For 8 films with (010) faces, the table gives the surface energy, mean nearest-neighbour distance and work function as calculated with PBEsol in the unnamed plane-wave code.

| crystal | crystal structure | film | surface energy (J/m²) | mean nearest-neighbour distance (Å) | work function (eV) |
|---|---|---|---|---|---|
| Hf2NbVN4(010) | Cm | 4.7 Å | 2.82 | 2.0551 | 3.742 |
| CoIr2Ru(010) | Cm | 5.4 Å | 3.45 | 2.4959 | 4.822 |
| NiPdGe2(010) | P2_1/m | 3.5 Å | 1.29 | 2.3982 | 4.897 |
| UReB4(010) | Cmmm | 13.9 Å | 3.04 | 1.9766 | 3.189 |
| AlSb(010) | Cm | 4.8 Å | 0.52 | 2.6736 | 3.886 |
| TiAl4Co(010) | Amm2 | 5.9 Å | 1.77 | 2.5189 | 4.290 |
| WMoSi2Ge2(010) | Amm2 | 9.2 Å | 2.17 | 2.5420 | 4.420 |
| NiCuAgSn(010) | P2_1/m | 6.5 Å | 1.14 | 2.5910 | 4.623 |

Where the mean nearest-neighbour distance is larger, the surface energy tends to be lower. CoIr2Ru(010) and Hf2NbVN4(010) break the tendency. The mean nearest-neighbour distance is larger for CoIr2Ru(010) (2.4959 Å, against 2.0551 Å), while the surface energy is higher for CoIr2Ru(010) (3.45 J/m², against 2.82 J/m²). The surface energy ranges from 0.52 J/m² for AlSb(010) to 3.45 J/m² for CoIr2Ru(010).